Here we have 17 crystals that contain magnesium, and for each one the table lists the density, band gap, effective electron mass and effective hole mass, all calculated with r2SCAN+D3(BJ) in the unnamed plane-wave code.

| crystal | structure | density (g/cm³) | band gap (eV) | electron mass (mₑ) | hole mass (mₑ) |
|---|---|---|---|---|---|
| MgHg4S5 | I-4m2 | 6.6 | 0.408 | 0.067 | 0.2 |
| La2MgSiO6 | R-3 | 6.5 | 4.432 | 0.832 | 1.8 |
| MgHgTe2 | I-42d | 5.9 | 1.303 | 0.126 | 0.3 |
| MgZnSn2O4 | P4/nmm | 5.6 | 1.637 | 0.408 | 0.7 |
| Mg3Zn2O5 | R-3m | 5.0 | 3.751 | 0.330 | 1.1 |
| MgHfSi2O7 | C2 | 4.9 | 5.550 | 0.731 | 2.5 |
| MgGa2Se4 | R-3m | 4.8 | 0.826 | 0.142 | 0.7 |
| MgSnO2 | P2_1/m | 4.7 | 2.068 | 0.603 | 1.2 |
| Mg2AsPSe6 | R3 | 4.3 | 1.960 | 0.605 | 0.9 |
| MgTiO3 | R3c | 4.0 | 3.904 | 1.889 | 2.0 |
| MgSi2GeO7 | C2 | 3.9 | 5.056 | 0.439 | 2.8 |
| MgSc2Se4 | R-3m | 3.7 | 1.747 | 1.848 | 1.2 |
| Mg3Te2Se | P3m1 | 3.7 | 2.511 | 0.239 | 0.6 |
| Mg2AlAgS4 | I-42m | 3.0 | 3.013 | 0.263 | 1.7 |
| CaMgAlAgS4 | I-4 | 2.9 | 2.736 | 0.278 | 1.8 |
| MgCl2 | CdI2 type | 2.4 | 6.422 | 0.378 | 1.3 |
| MgH6C2 | P2_1/c | 1.2 | 4.108 | 0.470 | 2.2 |

Nothing in the table has a band gap above that of MgCl2, 6.422 eV, or below that of MgHg4S5, 0.408 eV. There's a trend here: go to a larger effective hole mass and the band gap tends to be larger too. Not every pair fits. With 2.0 mₑ, MgTiO3 has a larger effective hole mass than MgCl2 (1.3 mₑ), and still its band gap of 3.904 eV is smaller than that of MgCl2, 6.422 eV.